## Table of formation energy, density and band gap for crystals that contain cadmium

This exercise uses calculated data for 19 crystals that contain cadmium. The table gives formation energy, density and band gap, obtained with PBE+D3 in CP2K. Note on the mass column: it comes from the formula alone, not from the calculations.

```
crystal,structure,formation energy (eV/atom),density (g/cm³),mean atomic mass (u),band gap (eV)
Na2CdCl4,Pbam,-1.68,2.984,42.9,3.6
Li2CdCl4,spinel,-1.66,2.946,38.3,3.7
MgZn3Cd2O6,Cm,-1.49,5.479,45.1,0.6
ZnCdSn2O6,Cm,-1.37,6.271,51.1,0.7
CdSnO3,C2/m,-1.30,6.698,55.8,0.4
BaCd2S3,Cmmm,-1.00,4.507,76.4,0.0
MgCdSe2,I-42d,-0.92,4.425,73.7,1.5
CdHgBr4,P-4m2,-0.85,5.202,105.4,1.7
MgCd2Se3,I-4m2,-0.81,4.779,81.0,1.1
ZnCd3SeS3,Amm2,-0.73,4.832,72.2,1.0
Cd4SeS3,Amm2,-0.69,4.913,78.1,0.8
Zn3CdHg2Se6,Cm,-0.48,6.339,98.6,0.1
CdHgTeSe,R3m,-0.39,6.701,129.9,0.0
CdHg2Te3,I-4m2,-0.31,7.000,149.4,0.0
BaSrCd2,Heusler,-0.31,5.231,112.4,0.0
Zn3CdHg2Te6,Cm,-0.29,6.402,122.9,0.2
CdSiAs2,I-42d,-0.15,5.011,72.6,0.5
Cd4SbBr2N,I-4m2,-0.07,6.364,93.2,0.0
Cd3As2,Pn-3m,0.11,6.183,97.4,0.0
```

Next we compare the band gap with the density. Crystals with a larger band gap mostly have a lower density. An example against the trend is ZnCdSn2O6 compared with BaCd2S3. With 0.7 eV against 0.0 eV, ZnCdSn2O6 has the larger band gap. Its density, however, is higher: 6.271 g/cm³ against 4.507 g/cm³. Of all the crystals, CdHg2Te3 has the highest density, with 7.000 g/cm³. At the other end stands Li2CdCl4, with 2.946 g/cm³. We now average the density over two groups. For the 3 crystals that contain tellurium, the mean is 6.701 g/cm³. For all others it is 5.135 g/cm³.

Not every crystal in this list may be possible to make. Calculations of this kind do not answer that question. Some exist only on paper.